Calculated bulk modulus and minimum direct gap of crystals of space group Pm

Listed below are 12 crystals of space group Pm together with their bulk modulus and minimum direct gap. All values were calculated with PBE using the unnamed plane-wave code.

\begin{tabular}{lrr}
\hline
crystal & bulk modulus (GPa) & minimum direct gap (eV) \\
\hline
RbNaH2O2 & 12.6 & 2.5 \\
Mg2ZnCdTe4 & 35.9 & 1.4 \\
V3Bi3N8 & 44.0 & 0.8 \\
Mg2ZnCdSe4 & 47.0 & 1.5 \\
Mg2ZnCdS4 & 57.3 & 2.2 \\
Al3SbAs2 & 59.8 & 0.9 \\
Al4SbAsP2 & 67.5 & 0.7 \\
Si7Ge & 85.1 & 0.4 \\
La2YAlO6 & 90.4 & 3.4 \\
Ge5SnN8 & 143.0 & 1.3 \\
AlGaIn2N4 & 149.3 & 0.8 \\
Si7SnC8 & 198.3 & 1.6 \\
\hline
\end{tabular}

The minimum direct gap of La2YAlO6, 3.4 eV, is the largest value in the table. At the other end, 0.4 eV is obtained for Si7Ge. In this table, bulk modulus and minimum direct gap do not appear to be related in any clear way. A steady fall in minimum direct gap is seen down the group: Mg2ZnCdS4 2.2 eV, Mg2ZnCdSe4 1.5 eV, Mg2ZnCdTe4 1.4 eV.